# Calculated Debye temperature, elastic constant C11 and Fermi velocity of crystals of two elements

For 12 crystals of two elements, the Debye temperature, elastic constant C11 and Fermi velocity were calculated with PBEsol in SIESTA. The results are given in the following table.

| crystal | elastic Debye temperature (K) | C11 (GPa) | mean Fermi velocity (×10⁵ m/s) |
|---|---|---|---|
| VB2 (P6/mmm) | 1147 | 691.36 | 5.04 |
| TaC (rock salt) | 593 | 781.63 | 9.73 |
| WP (WC type) | 473 | 392.46 | 6.93 |
| NiSi2 (fluorite) | 471 | 192.85 | 6.80 |
| NbC (zinc blende) | 445 | 294.58 | 5.34 |
| TiOs (CsCl type) | 441 | 497.07 | 7.47 |
| GaRu (CsCl type) | 433 | 320.16 | 4.85 |
| NiO (rock salt) | 426 | 273.58 | 3.52 |
| WSi (WC type) | 419 | 293.88 | 4.91 |
| BiO2 (fluorite) | 314 | 264.10 | 2.69 |
| Lu2C (R-3m) | 248 | 179.33 | 2.24 |
| ZnAg3 (R-3m) | 246 | 179.98 | 12.13 |

Of the crystals in the table, TaC has the highest elastic constant C11, at 781.63 GPa, and Lu2C has the lowest, at 179.33 GPa. As a rule, though not without exceptions, the crystals with the higher Debye temperature are also those with the higher elastic constant C11. The tendency is not followed by NiSi2 and GaRu. Here NiSi2 has the higher Debye temperature, 471 K compared with 433 K, while its elastic constant C11 of 192.85 GPa is lower than the value of 320.16 GPa for GaRu.